Point defects in crystals that contain aluminium: change in volume per atom and distance to the site's neighbours

This table contains the change in volume per atom and distance to the site's neighbours of 6 point defects in crystals that contain aluminium. All values were obtained from calculations with LDA in SIESTA 5.4.2.

| crystal | crystal structure | defect | change in volume (%) | mean distance to neighbours (Å) |
|---|---|---|---|---|
| Al3NiRu2 | Cmmm | 12.5% Au, +0.75% biaxial strain in the (001) plane | 0.1 | 2.75 |
| GaAlSb2 | R3m | 14.3% Zn | −0.5 | 2.61 |
| Al3InAs4 | P-43m | S-doped, cell of 32 atoms | −0.7 | 2.49 |
| Al3SbAsP | P3m1 | 8.33% Si | −0.5 | 2.48 |
| Al2PN | R3m | 25% S | −1.3 | 2.31 |
| AlAgSb4O12 | P2/m | 25% Sn | −1.9 | 2.07 |

The distance to the site's neighbours ranges from 2.07 Å for AlAgSb4O12 with 25% Sn to 2.75 Å for Al3NiRu2 with 12.5% Au. Crystals with a larger distance to the site's neighbours tend to have a larger change in volume per atom as well, although the relation is not strict. S-doped Al3InAs4 departs from this tendency: its distance to the site's neighbours is larger than that of Al3SbAsP with 8.33% Si (2.49 Å against 2.48 Å), yet its change in volume per atom is smaller (−0.7 % against −0.5 %).